# Sheets that contain selenium and their band gap, ionisation energy and electron affinity

Each row is one of 16 sheets that contain selenium, and the columns give its band gap, ionisation energy and electron affinity as calculated with PBEsol using VASP 6.6.1.

| crystal | band gap (eV) | ionisation energy (eV) | electron affinity (eV) |
|---|---|---|---|
| Hf3SnSe7S | 0.153 | 5.7 | 5.568 |
| Hf4TeSe3S4 | 0.301 | 5.3 | 5.004 |
| Hf3TeSe2S3 | 0.444 | 5.5 | 5.081 |
| Zr2Hf2Se5S3 | 0.506 | 5.7 | 5.192 |
| Hf3Se5S | 0.525 | 5.6 | 5.052 |
| Zr2Hf4Se7S5 | 0.600 | 5.8 | 5.178 |
| BiSb3Se2S4 | 0.671 | 5.9 | 5.182 |
| Bi6Sb2Se11S | 0.677 | 5.7 | 5.059 |
| MgIn2Se4 | 0.741 | 5.3 | 4.540 |
| MgBi2Se4 | 0.936 | 5.2 | 4.224 |
| Sc2ZnSe4 | 0.992 | 5.4 | 4.393 |
| Ga2In4TeSe5 | 1.121 | 5.5 | 4.356 |
| In2Se5 | 1.188 | 5.4 | 4.221 |
| SnAsSe | 1.723 | 5.8 | 4.076 |
| P2Se3 | 1.778 | 5.4 | 3.650 |
| Y2Se3 | 1.943 | 6.7 | 4.725 |

There is a clear tendency in the table. Crystals whose band gap is larger usually have an electron affinity that is smaller. One pair that goes against it is BiSb3Se2S4 (band gap 0.671 eV, electron affinity 5.182 eV) and Hf4TeSe3S4 (band gap 0.301 eV, electron affinity 5.004 eV). BiSb3Se2S4 has the larger band gap, yet its electron affinity is larger. The same happens with Y2Se3 and MgBi2Se4: the band gap of Y2Se3 is larger (1.943 eV against 0.936 eV), but its electron affinity of 4.725 eV is larger than the 4.224 eV of MgBi2Se4.